The table below lists the Fermi velocity and density of 8 crystals of space group P4/mmm, all calculated with PBE in VASP.

```
crystal  mean Fermi velocity (×10⁵ m/s)  density (g/cm³)
CuSn                              12.03            7.913
Ta3Mo                              5.27           15.103
Mo2SiN                             3.30            7.441
TiMoN2                             5.24            7.211
HfGa2Ag                            7.05           10.047
NiAg                               2.65            9.707
Zn2GaNi                            7.98            7.449
MnNi3                              1.98            8.575
```

For Fermi velocity, the extremes are CuSn at 12.03 ×10⁵ m/s and MnNi3 at 1.98 ×10⁵ m/s, the former being the highest and the latter the lowest in the set. Density and Fermi velocity do not appear to be connected in any clear way across these crystals. Mo2SiN and Zn2GaNi have almost the same density (7.441 g/cm³ and 7.449 g/cm³), yet their values of Fermi velocity differ clearly: 3.30 ×10⁵ m/s against 7.98 ×10⁵ m/s.